In this example, 12 crystals that contain tin are compared. Their Fermi velocities were calculated with WC, using FLEUR. A different method, PBEsol, had been used to relax the crystal structures before these calculations were made. The mean atomic mass is not calculated in the same way as the other columns. It is obtained from the formula alone.

```
crystal                mean Fermi velocity (×10⁵ m/s)  mean atomic mass (u)
Co2AuSn (P4/mmm)                                  2.1                 108.4
AuSn (NiAs type)                                 11.4                 157.8
Ag3Sn (Cu3Au type)                               11.7                 110.6
InPd2Sn (P4/mmm)                                  8.3                 111.6
In3Sn (C2/m)                                     10.4                 115.8
InNiSn (half-Heusler)                             9.3                  97.4
Al3Sn (C2/m)                                     11.2                  49.9
CuPdSnSb (P3m1)                                   9.1                 102.6
LaSn3 (Cu3Au type)                                6.2                 123.8
InCuSn (Cm)                                      11.0                  99.0
Hg3Sn (C2/m)                                     10.6                 180.1
SiSn (P-3m1)                                      4.6                  73.4
```

Of all crystals in the table, Ag3Sn has the highest Fermi velocity, 11.7 ×10⁵ m/s, while Co2AuSn has the lowest Fermi velocity, 2.1 ×10⁵ m/s. A clear link between mean atomic mass and Fermi velocity is not apparent in this set of crystals.